Computed lattice parameter a and formation energy across crystals of space group P-6m2

All 7 crystals of space group P-6m2 in the table were run with PBE+D4 in VASP, and the columns give lattice parameter a and formation energy.

| crystal | a (Å) | formation energy (eV/atom) |
|---|---|---|
| ZnSiN2 | 3.14 | 0.297 |
| AlGaIn2Se6 | 4.18 | -0.458 |
| In2SeS | 3.95 | -0.531 |
| Ga2SeS | 3.67 | -0.622 |
| AlGaIn2S6 | 3.95 | -0.730 |
| Al2SeS | 3.64 | -0.782 |
| AlGaIn2O6 | 3.30 | -2.101 |

Formation energy and lattice parameter a show no clear relation here.